Crystals of four elements: Young's modulus and maximum zone-centre phonon frequency without LO shift

I calculated the Young's modulus and maximum zone-centre phonon frequency without LO shift of 11 crystals of four elements with PET-OMat-S+D3(BJ), using UPET, and collected the results in the following table.

```
crystal	structure	Young's modulus (GPa)	max. phonon at Γ, no LO shift (cm⁻¹)
Na2MoSnO6	R-3	153.75	843.5
ZrTi3N4Cl4	Cmm2	84.28	800.5
YSc2GaN4	Cm	254.27	632.1
YScInN3	Imm2	258.11	537.7
Al2InBSb4	Pm	72.46	501.5
In4AsP2N	R3m	74.23	480.2
GaTlTeSe	P-6m2	38.96	271.4
Bi2Sb2Se3S3	R3m	43.38	263.1
ZnCu2GeSe4	I-4	71.77	256.4
GeSnSb4Te8	Cm	47.06	171.7
CsTlICl	P4mm	9.42	110.7
```

Na2MoSnO6 came out with the highest maximum zone-centre phonon frequency without LO shift, 843.5 cm⁻¹, and CsTlICl with the lowest maximum zone-centre phonon frequency without LO shift, 110.7 cm⁻¹. I found that a higher maximum zone-centre phonon frequency without LO shift usually went together with a higher Young's modulus. This did not hold for Na2MoSnO6 and YScInN3. The maximum zone-centre phonon frequency without LO shift of Na2MoSnO6 was higher, 843.5 cm⁻¹ against 537.7 cm⁻¹, yet its Young's modulus was lower, 153.75 GPa against 258.11 GPa. Another exception was GaTlTeSe compared with ZnCu2GeSe4. With 271.4 cm⁻¹, GaTlTeSe had the higher maximum zone-centre phonon frequency without LO shift (against 256.4 cm⁻¹ for ZnCu2GeSe4), yet we obtained a lower Young's modulus for GaTlTeSe, 38.96 GPa against 71.77 GPa. The mean maximum zone-centre phonon frequency without LO shift was 612.6 cm⁻¹ for the 4 crystals that contain nitrogen and 345.5 cm⁻¹ for the remaining ones.